This table holds calculated surface energy and mean nearest-neighbour distance for 12 films with (010) faces that contain selenium. The method was PET-OMat-S, and the program was UPET.

| crystal | crystal structure | film | surface energy (J/m²) | mean nearest-neighbour distance (Å) |
|---|---|---|---|---|
| PdSe2(010) | Pa-3 | 12.5 Å | 0.19 | 2.47 |
| Pb3TeSeS(010) | Imm2 | 6.3 Å | 0.06 | 2.85 |
| ZnCd3Te2Se2(010) | Cm | 11.1 Å | 0.19 | 2.62 |
| Al2GaInTe3Se(010) | Immm | 14.6 Å | 0.14 | 2.84 |
| MgCdSe2(010) | Pmn2_1 | 8.5 Å | 0.28 | 2.59 |
| Sc2Ge2Te4Se(010) | Cm | 8.6 Å | 0.18 | 2.73 |
| Na2CdSnSe4(010) | C2/m | 4.0 Å | 0.10 | 2.67 |
| FeSe2(010) | Pnnm | 17.4 Å | 0.83 | 2.33 |
| TaSeN(010) | P2_1/c | 8.6 Å | 0.51 | 2.17 |
| InCuSeS(010) | Cc | 12.1 Å | 0.34 | 2.37 |
| CuSe2(010) | Pnnm | 15.3 Å | 0.13 | 2.44 |
| Cu2SiSe3(010) | Cc | 5.8 Å | 0.24 | 2.33 |

Where the mean nearest-neighbour distance is larger, the surface energy is mostly lower. The tendency fails for ZnCd3Te2Se2(010) and CuSe2(010): mean nearest-neighbour distance 2.62 Å against 2.44 Å, surface energy 0.19 J/m² against 0.13 J/m². The crystal with the larger mean nearest-neighbour distance, ZnCd3Te2Se2(010), has the higher surface energy.